## Calculated volume per atom, shear modulus and Debye temperature of crystals that contain manganese

Below, the volume per atom, shear modulus and Debye temperature are listed for 20 crystals that contain manganese. These values were obtained from calculations with SevenNet-l3i5 in SevenNet 0.13.0. No calculation was needed for the mean atomic mass, since it follows from the formula.

| crystal | volume per atom (Å³) | shear modulus (GPa) | mean atomic mass (u) | elastic Debye temperature (K) |
|---|---|---|---|---|
| Ti3VMn4B4 (Amm2) | 10.0 | 122.80 | 38.13 | 679.62 |
| TiV3Mn4B4 (Amm2) | 9.7 | 120.13 | 38.64 | 664.75 |
| MnCoB2 (P2_1/m) | 8.0 | 109.10 | 33.87 | 657.15 |
| Mn2FeNi (P2/m) | 10.7 | 94.06 | 56.10 | 497.04 |
| MnFeNi9Pt (P4mm) | 11.4 | 77.63 | 69.51 | 410.37 |
| MnFe2Ni5Pt4 (Pmmm) | 13.0 | 71.58 | 103.37 | 330.95 |
| MnNi9Pt2 (P-3m1) | 11.8 | 70.90 | 81.11 | 365.64 |
| Mn3Fe3Ge2 (R-3m) | 11.8 | 70.43 | 59.70 | 425.24 |
| MnAlFe2 (Heusler) | 11.5 | 64.18 | 48.40 | 448.81 |
| MnFe3Co4P4 (Pm) | 10.9 | 59.23 | 48.51 | 425.97 |
| Mn9AgIr2N3 (P-3m1) | 12.1 | 54.48 | 68.58 | 352.59 |
| MnCrAs2 (P-3m1) | 16.3 | 50.07 | 64.19 | 362.39 |
| MnFeNiPd (Pmmm) | 12.7 | 46.06 | 68.97 | 323.19 |
| MnCdO2 (R-3m) | 12.5 | 44.65 | 49.84 | 373.75 |
| MnRu5Sn6 (C2/m) | 19.8 | 35.90 | 106.05 | 249.15 |
| MnBe3Se4 (P-43m) | 19.7 | 32.32 | 49.73 | 341.69 |
| MnF2 (P4_2/mnm) | 13.8 | 24.98 | 30.98 | 361.50 |
| MnAu3 (Cu3Au type) | 16.8 | 22.31 | 161.46 | 156.05 |
| Mg4MnS5 (P3m1) | 22.8 | 18.17 | 31.25 | 333.82 |
| Mn4ZnCdS8 (F-43m) | 17.5 | 17.64 | 46.72 | 258.90 |

The shear modulus is highest for Ti3VMn4B4 (122.80 GPa) and lowest for Mn4ZnCdS8 (17.64 GPa). Where the shear modulus is higher, the volume per atom is mostly smaller. An exception is seen with MnFe2Ni5Pt4 and MnFe3Co4P4: MnFe2Ni5Pt4 has the higher shear modulus (71.58 GPa against 59.23 GPa), yet its volume per atom (13.0 Å³) is larger than that of MnFe3Co4P4 (10.9 Å³).